The table summarizes r2SCAN results from VASP for the mean nearest-neighbour distance, density of states near the Fermi level and work function of 9 films that contain nickel.

| crystal | crystal structure | film | mean nearest-neighbour distance (Å) | DOS within 0.2 eV of the Fermi level (states/eV per atom) | work function (eV) |
|---|---|---|---|---|---|
| NiPdSi2(010) | Pmmn | 8.2 Å | 2.34 | 0.30 | 4.9 |
| ZnNi(110) | P4/mmm | 3.8 Å | 2.43 | 0.51 | 4.5 |
| YAl3Ni(010) | Pnma | 8.0 Å | 2.51 | 0.52 | 4.1 |
| NiCu2Ag(100) | I-4m2 | 7.4 Å | 2.51 | 0.55 | 4.6 |
| TlNi2S2(101) | I4/mmm | 3.6 Å | 2.32 | 0.62 | 4.6 |
| AlNi(100) | C2/m | 5.3 Å | 2.43 | 0.67 | 4.5 |
| Ni3Se4(001) | C2/m | 5.3 Å | 2.22 | 0.75 | 5.4 |
| Ti2NiIrSi2(100) | Pmn2_1 | 3.7 Å | 2.40 | 0.91 | 4.6 |
| Zr2Ni(101) | I4/mcm | 10.0 Å | 2.63 | 1.05 | 3.5 |

In this set the work function and the mean nearest-neighbour distance pull in opposite directions: where the work function is larger, the mean nearest-neighbour distance is mostly smaller. Not every crystal follows this pattern. Compare NiCu2Ag(100) and ZnNi(110), whose work function values are 4.6 eV and 4.5 eV, respectively. Although the work function of NiCu2Ag(100) is larger, its mean nearest-neighbour distance (2.51 Å) is larger than that of ZnNi(110) (2.43 Å). At one end of the range sits Zr2Ni(101), with a mean nearest-neighbour distance of 2.63 Å. At the other end is Ni3Se4(001), with 2.22 Å.